**Computed effective electron mass and effective hole mass for crystals that contain lithium**

For 16 crystals that contain lithium I ran PBEsol calculations in VASP 6.6.1 to get the effective electron mass and effective hole mass. The values are in the table.

\begin{tabular}{lrrr}
\hline
crystal & structure & electron mass (mₑ) & hole mass (mₑ) \\
\hline
BaLiSb & P-6m2 & 0.138 & 0.15 \\
CsLiPb2Br6 & P4/mmm & 0.200 & 0.15 \\
NaLi2Sb & Heusler & 0.265 & 0.24 \\
Li5PO & F-43m & 0.155 & 0.33 \\
Li2Mg2PN & R3m & 0.187 & 0.36 \\
Li4LaNbN4 & P2/m & 0.513 & 0.50 \\
Na3Li3I2Cl4 & P2/m & 0.402 & 0.62 \\
LiAlSe2 & R3m & 0.178 & 0.63 \\
Li2CdSnS4 & Pmn2\_1 & 0.256 & 0.74 \\
Li4MgP2 & R-3m & 0.173 & 0.78 \\
KLiGe2 & Imm2 & 0.567 & 0.90 \\
LiAg2PS4 & I-42m & 0.286 & 0.95 \\
Li3AlH6 & R-3 & 0.640 & 1.00 \\
LiZr2BiS6 & Pmm2 & 0.557 & 1.09 \\
Li16Ta2P8O & R-3 & 0.537 & 1.15 \\
LiYO2 & P6\_3/mmc & 0.493 & 1.32 \\
\hline
\end{tabular}

Crystals with a larger effective electron mass mostly have a larger effective hole mass as well, though not in every case. One exception is NaLi2Sb: its effective electron mass is larger than that of Li4MgP2 (0.265 mₑ against 0.173 mₑ), yet its effective hole mass is smaller (0.24 mₑ against 0.78 mₑ). KLiGe2 and LiYO2 also go against the trend. KLiGe2 has the larger effective electron mass of the two (0.567 mₑ against 0.493 mₑ), but its effective hole mass is smaller than that of LiYO2 (0.90 mₑ against 1.32 mₑ).